The table below lists the surface energy and mean nearest-neighbour distance of 16 films that contain molybdenum, all calculated with EAM in LAMMPS.

```
crystal       crystal structure    film  surface energy (J/m²)  mean nearest-neighbour distance (Å)
TiMo(100)                  Cmmm   7.9 Å                  2.017                                 2.76
Ta3WMo2(110)             P4/mmm   6.8 Å                  2.173                                 2.75
TaWMo(010)                 Fmm2  11.5 Å                  2.252                                 2.74
TaWMo2(110)             Heusler   6.8 Å                  2.293                                 2.73
TiMo4(110)                 I4/m  15.0 Å                  2.602                                 2.72
W5Mo(010)                  Cmmm   6.8 Å                  2.500                                 2.72
WMo(100)                   Cmmm   4.7 Å                  2.762                                 2.72
TiMo2(010)               P2_1/m   6.6 Å                  1.890                                 2.71
W4Mo(100)                  C2/m  19.3 Å                  3.096                                 2.71
WMo4(010)                  Fmmm   8.9 Å                  2.244                                 2.71
W3Mo(010)                P2_1/m   4.4 Å                  2.452                                 2.69
W5Mo2(001)                 C2/m  10.5 Å                  2.711                                 2.69
WMo6(11-20)                 R-3   5.9 Å                  2.398                                 2.68
WMo5(100)                  C2/m   7.7 Å                  2.545                                 2.67
FePt2Mo(110)             P4/mmm   7.7 Å                  2.403                                 2.64
FeMo2(11-20)          CdI2 type   8.7 Å                  2.000                                 2.60
```

The surface energy does not follow the mean nearest-neighbour distance in any recognizable way across these crystals. For the 11 entries that contain tungsten, the mean surface energy comes to 2.493 J/m². The other entries average 2.182 J/m². In terms of surface energy, the table spans from TiMo2(010), at 1.890 J/m², up to W4Mo(100), at 3.096 J/m².